## Electron affinity, surface energy, band gap and mean nearest-neighbour distance of films with (11-20) faces that contain nitrogen

This entry covers 8 films with (11-20) faces that contain nitrogen. Their electron affinity, surface energy, band gap and mean nearest-neighbour distance come from PBE calculations run in Quantum ESPRESSO.

| crystal | crystal structure | film | electron affinity (eV) | surface energy (J/m²) | band gap (eV) | mean nearest-neighbour distance (Å) |
|---|---|---|---|---|---|---|
| HgGeAsN(11-20) | P3m1 | 3.9 Å | 3.59 | 0.2 | 1.595 | 2.0143 |
| ScAlN2(11-20) | P3m1 | 8.3 Å | 2.17 | 1.4 | 2.097 | 1.9129 |
| ZnSiN2(11-20) | R3m | 9.3 Å | 4.26 | 0.9 | 1.160 | 1.7699 |
| GaInAsN(11-20) | P3m1 | 7.4 Å | 4.38 | -0.2 | 0.302 | 2.1702 |
| ZnCdBrN(11-20) | R3m | 5.2 Å | 4.35 | 0.0 | 0.637 | 2.1068 |
| SrZn2N2(11-20) | P-3m1 | 7.1 Å | 3.13 | 1.0 | 0.339 | 2.1473 |
| YScInN3(11-20) | P3m1 | 5.0 Å | 3.15 | 2.1 | 0.423 | 2.1423 |
| ScGaN2(11-20) | P3m1 | 6.8 Å | 2.51 | 1.3 | 1.937 | 1.9449 |

Looking at the electron affinity, ScAlN2(11-20) is at the low end of the table with 2.17 eV and GaInAsN(11-20) at the high end with 4.38 eV. The electron affinity mostly falls as the surface energy rises. It does not hold for YScInN3(11-20) and ScGaN2(11-20). Here the crystal with the higher surface energy, YScInN3(11-20) (2.1 J/m² against 1.3 J/m²), is also the one whose electron affinity is larger (3.15 eV against 2.51 eV). On average, the electron affinity comes to 2.61 eV for the 3 crystals that contain scandium and to 3.94 eV for the remaining ones.